## Calculated formation energy, band gap and volume per atom of crystals that contain hafnium

The following table gives calculated values of formation energy, band gap and volume per atom for 10 crystals that contain hafnium. The calculations were carried out in the unnamed plane-wave code at the revPBE level.

| crystal | formation energy (eV/atom) | band gap (eV) | volume per atom (Å³) |
|---|---|---|---|
| KLaHf2S6 (P4/mmm) | -1.53 | 0.6 | 24.97 |
| Zr3HfS8 (P-4m2) | -1.25 | 0.9 | 21.16 |
| HfNb2Si6 (C222) | -0.52 | 0.0 | 15.36 |
| BaZrHfPbO6 (Pmmm) | -2.72 | 3.3 | 15.04 |
| BaHf2PbO6 (P4/mmm) | -2.74 | 3.4 | 14.93 |
| KLaHf2O6 (P4/mmm) | -3.06 | 3.3 | 14.40 |
| Sr2ZrHfO6 (I4/m) | -3.14 | 3.8 | 14.35 |
| SrHfO3 (I4/mcm) | -3.16 | 4.1 | 14.27 |
| HfGe5N8 (Pm) | -0.06 | 1.5 | 13.70 |
| Zr3HfO8 (P-4m2) | -3.21 | 4.1 | 11.75 |

Crystals with a larger volume per atom tend to have a smaller band gap, although the trend is not strict. Not all crystals follow the trend, as BaHf2PbO6 and HfGe5N8 show. The volume per atom is larger for BaHf2PbO6 (14.93 Å³ versus 13.70 Å³), but the band gap of BaHf2PbO6, 3.4 eV, is larger than that of HfGe5N8, 1.5 eV. Splitting the table into the 6 crystals that contain oxygen and the rest, we obtain mean volume per atom values of 14.12 Å³ and 18.80 Å³, respectively.